Point defects in crystals that contain tin, calculated maximum atomic spin moment and maximum gap near the Fermi level

The table lists maximum atomic spin moment and maximum gap near the Fermi level for 8 point defects in crystals that contain tin, calculated with PBE+D3 in SIESTA. The geometries come from an earlier relaxation with PBEsol.

```json
[
  {"crystal": "SnO2", "crystal structure": "P4_2/mnm", "defect": "N-doped, cell of 24 atoms", "max. spin moment of an atom (μB)": 0.880, "max. gap near the Fermi level (eV)": 0.829},
  {"crystal": "SnSiO4", "crystal structure": "Cmmm", "defect": "N-doped, cell of 24 atoms", "max. spin moment of an atom (μB)": 0.739, "max. gap near the Fermi level (eV)": 1.089},
  {"crystal": "SiSn3O8", "crystal structure": "Cmmm", "defect": "Sn vacancy (site 1 of 2), cell of 23 atoms", "max. spin moment of an atom (μB)": 0.725, "max. gap near the Fermi level (eV)": 0.979},
  {"crystal": "Si4SnC5", "crystal structure": "Cm", "defect": "Si vacancy (site 4 of 4), cell of 29 atoms", "max. spin moment of an atom (μB)": 0.628, "max. gap near the Fermi level (eV)": 0.525},
  {"crystal": "GeSn3O8", "crystal structure": "Immm", "defect": "Sn vacancy (site 1 of 2), cell of 23 atoms", "max. spin moment of an atom (μB)": 0.622, "max. gap near the Fermi level (eV)": 0.881},
  {"crystal": "SiGe2SnO8", "crystal structure": "Immm", "defect": "Ge vacancy, cell of 35 atoms", "max. spin moment of an atom (μB)": 0.565, "max. gap near the Fermi level (eV)": 1.619},
  {"crystal": "MgZnSn2O6", "crystal structure": "R3", "defect": "Sn vacancy (site 1 of 2), cell of 39 atoms", "max. spin moment of an atom (μB)": 0.563, "max. gap near the Fermi level (eV)": 1.762},
  {"crystal": "MgCdSn2O6", "crystal structure": "R3", "defect": "Cd vacancy, cell of 39 atoms", "max. spin moment of an atom (μB)": 0.309, "max. gap near the Fermi level (eV)": 1.870}
]
```

The maximum atomic spin moment is mostly smaller where the maximum gap near the Fermi level is larger. N-doped SnSiO4 and the Si vacancy in Si4SnC5 break the pattern. The maximum gap near the Fermi level of N-doped SnSiO4 is larger (1.089 eV against 0.525 eV), but its maximum atomic spin moment is larger (0.739 μB against 0.628 μB).